For each of 8 crystals of two elements, the effective electron mass and band gap given in the table were obtained from LDA calculations carried out with VASP 6.6.1. The geometries were taken from an earlier relaxation with r2SCAN+D3(BJ). With LDA, calculated band gaps tend to fall below the measured values.

```
crystal  structure  electron mass (mₑ)  band gap (eV)
GaSe        P6_3mc                0.10            0.7
TeI           C2/m                0.27            0.6
TeBr          C2/m                0.28            0.6
TeCl          C2/m                0.29            0.7
HgBr2       Cmc2_1                0.36            2.0
HgCl2       Cmc2_1                0.50            2.5
PCl5        P4/nmm                0.55            1.0
HgI2        Cmc2_1                0.71            1.8
```

Of the crystals in the table, 3 contain mercury. Their band gap averages 2.1 eV, against 0.7 eV for the others. On the whole, a larger band gap is accompanied by a larger effective electron mass. GaSe and TeBr go against this tendency. GaSe has the larger band gap of the two (0.7 eV against 0.6 eV). Yet its effective electron mass is smaller: 0.10 mₑ against 0.28 mₑ.